This table gives calculated values of density, volume per atom and minimum direct gap for 15 crystals of space group P3m1. The calculations were done with optB88-vdW in VASP. Unlike the other columns, the mean atomic mass is simply worked out from the formula of each crystal.

```
crystal     mean atomic mass (u)  density (g/cm³)  volume per atom (Å³)  minimum direct gap (eV)
GeBi3SbSe7                   115            6.777                  28.1                     0.24
SnAsBr                        91            5.229                  29.0                     0.79
W2SeS3                        90            7.892                  19.0                     1.32
Ge5SnTeSe5                    84            5.496                  25.3                     0.50
SnSeS                         77            5.078                  25.0                     1.01
SnPBr                         77            4.658                  27.3                     1.00
Ge2BiSbS5                     71            5.015                  23.4                     0.62
MoSeS                         69            5.832                  19.6                     0.72
Al2SbAs                       63            3.898                  26.7                     0.27
Mo2SeS3                       61            5.364                  18.9                     1.20
Al2GaAs2P                     51            3.734                  22.6                     1.20
SiGe                          50            3.814                  21.9                     0.65
YScInN3                       48            6.189                  13.0                     2.08
YScGaN3                       41            5.712                  11.9                     1.88
YScAlN3                       34            4.890                  11.5                     1.57
```

Of the crystals in the table, YScInN3 has the largest minimum direct gap, at 2.08 eV, and GeBi3SbSe7 has the smallest, at 0.24 eV. In most cases, a crystal whose minimum direct gap is larger has a smaller volume per atom.

Compare SnAsBr with Ge5SnTeSe5. Although SnAsBr has the larger minimum direct gap of the two (0.79 eV and 0.50 eV), its volume per atom of 29.0 Å³ is larger than the 25.3 Å³ of Ge5SnTeSe5. Only one element differs along the series YScAlN3 1.57 eV, YScGaN3 1.88 eV, YScInN3 2.08 eV, each time taking the next element down the same group, and each step brings a rise in the minimum direct gap. The 3 crystals that contain yttrium have a mean minimum direct gap of 1.84 eV, while the rest have a mean of 0.79 eV.